# Films that contain silver: density of states near the Fermi level, surface energy and work function

Listed here are 10 films that contain silver with their density of states near the Fermi level, surface energy and work function, each obtained from a PBEsol calculation in VASP 6.6.1.

| crystal | crystal structure | film | DOS within 0.2 eV of the Fermi level (states/eV per atom) | surface energy (J/m²) | work function (eV) |
|---|---|---|---|---|---|
| NiAg2Sn(100) | Pmn2_1 | 6.8 Å | 0.6 | 1.0 | 4.657 |
| In4CuAg(100) | I422 | 13.5 Å | 0.4 | 0.7 | 4.060 |
| Li2InAg(110) | F-43m | 11.5 Å | 0.4 | 0.9 | 3.910 |
| Li2AlAg(110) | F-43m | 6.6 Å | 0.4 | 1.0 | 3.783 |
| CdAg(110) | CsCl type | 11.7 Å | 0.4 | 0.9 | 4.529 |
| Li3Ag(0001) | P6_3/mmc | 7.0 Å | 0.5 | 0.7 | 3.453 |
| CoCuAg2(010) | C2/m | 5.4 Å | 1.0 | 1.4 | 4.338 |
| CuAg2Sn(100) | P2_1/m | 14.6 Å | 0.3 | 0.8 | 4.401 |
| NiCuAgSn(100) | Pmn2_1 | 4.3 Å | 0.6 | 1.1 | 4.445 |
| Ti2CuAg(110) | P4mm | 6.7 Å | 1.1 | 1.9 | 4.341 |

Ranked by density of states near the Fermi level, Ti2CuAg(110) stands at the top with 1.1 states/eV per atom and CuAg2Sn(100) at the bottom with 0.3 states/eV per atom. With some exceptions, the crystals whose density of states near the Fermi level is higher also show a higher surface energy. Against this trend, Li3Ag(0001) has a higher density of states near the Fermi level than Li2InAg(110) (0.5 states/eV per atom and 0.4 states/eV per atom), but its surface energy of 0.7 J/m² is lower than the 0.9 J/m² of Li2InAg(110).